### Values of mean nearest-neighbour distance and surface energy in films with (010) faces

For 9 films with (010) faces, the mean nearest-neighbour distance and surface energy were calculated with SevenNet-l3i5 in SevenNet 0.13.0 and are given below.

```
crystal	crystal structure	film	mean nearest-neighbour distance (Å)	surface energy (J/m²)
FeCoB2(010)	Pmc2_1	11.7 Å	1.9435	2.5
AlBN2(010)	Cm	4.1 Å	1.5670	1.9
CrW2MoN4(010)	Cm	7.1 Å	2.0334	1.8
CoNiSiGe(010)	Pmc2_1	17.5 Å	2.2973	1.7
PdSi(010)	Pnma	5.2 Å	2.4284	1.2
Ba2CuO3(010)	Immm	6.2 Å	2.1824	0.7
Ta2O5(010)	Cmmm	19.5 Å	1.9461	0.7
CaF2(010)	Pnma	5.3 Å	2.2198	0.5
Sr2Si(010)	Pnma	10.2 Å	3.1156	0.4
```

Across the table, the surface energy largely falls as the mean nearest-neighbour distance rises. Compare CoNiSiGe(010) and Ta2O5(010): mean nearest-neighbour distance 2.2973 Å and 1.9461 Å, surface energy 1.7 J/m² and 0.7 J/m². Despite the larger mean nearest-neighbour distance, CoNiSiGe(010) has the higher surface energy. FeCoB2(010) marks the upper end of the surface energy range with 2.5 J/m², and Sr2Si(010) the lower end with 0.4 J/m².